Calculated effective hole mass, refractive index and static permittivity are tabulated for 9 crystals that contain magnesium. Calculations were done with PBEsol in VASP.

```
crystal	structure	hole mass (mₑ)	long-wavelength refractive index	static relative permittivity
MgSe2	Pa-3	0.707	2.798	11
MgZnTeSe	R3m	0.248	2.575	9
Mg3CdSe3S	R3m	0.467	2.264	8
Mg2AlAgS4	I-42m	1.793	2.235	7
MgIn2O4	spinel	1.367	1.999	9
MgZnO2	I-42d	0.974	1.940	7
Mg2SiGeO6	Cm	2.734	1.782	8
MgO	wurtzite	0.969	1.735	6
MgO	P4_2/mnm	1.937	1.716	6
```

At 2.798, the refractive index of MgSe2 is the highest in the table. The lowest is that of MgO (P4_2/mnm), at 1.716. A higher refractive index mostly goes with a higher static permittivity here. The trend is not followed by Mg3CdSe3S and MgIn2O4. The refractive index of Mg3CdSe3S is higher (2.264, against 1.999 for MgIn2O4), while the static permittivity of Mg3CdSe3S, at 8, is lower than the 9 of MgIn2O4. The 3 crystals that contain selenium have a mean refractive index of 2.546, the others a mean of 1.901.